The table below lists 14 crystals of space group R-3m with their elastic constant C11, bulk modulus, formation energy and Poisson's ratio. All values were calculated with PET-OMat-S in UPET 0.3.1.

```
crystal,C11 (GPa),bulk modulus (GPa),formation energy (eV/atom),Poisson's ratio
FeW3,428.2,280.4,0.157,0.32
Ti7CN6,480.2,269.8,-1.663,0.25
Nb6MoN7,337.1,265.6,-0.786,0.40
SiC5N8,692.9,249.8,0.949,0.24
VMn4Cr2W,353.4,219.4,-0.011,0.30
Sc5Al2N7,407.8,202.3,-1.708,0.21
Ni2PdPt,320.3,197.0,-0.004,0.32
Sc5Ga2N7,389.6,195.4,-1.402,0.23
Sc5In2N7,370.7,185.6,-1.320,0.22
MnFe3,300.7,170.1,0.055,0.29
In2CN,242.4,136.2,0.882,0.27
Co3Ge2S2,183.7,107.6,-0.286,0.25
CrCuS2,99.5,76.3,-0.504,0.37
CeY,67.7,32.9,0.089,0.22
```

- The elastic constant C11 ranges from 67.7 GPa for CeY up to 692.9 GPa for SiC5N8.
- Crystals with a higher bulk modulus tend to have a higher elastic constant C11 as well, though not in every case.
- The tendency does not hold for Nb6MoN7 and Sc5Al2N7. The bulk modulus of Nb6MoN7 is 265.6 GPa and that of Sc5Al2N7 is 202.3 GPa, but the elastic constant C11 of Nb6MoN7 (337.1 GPa) is lower than that of Sc5Al2N7 (407.8 GPa).
- Taking only the 3 crystals that contain carbon, the mean elastic constant C11 comes to 471.8 GPa. The rest of the table gives 296.2 GPa.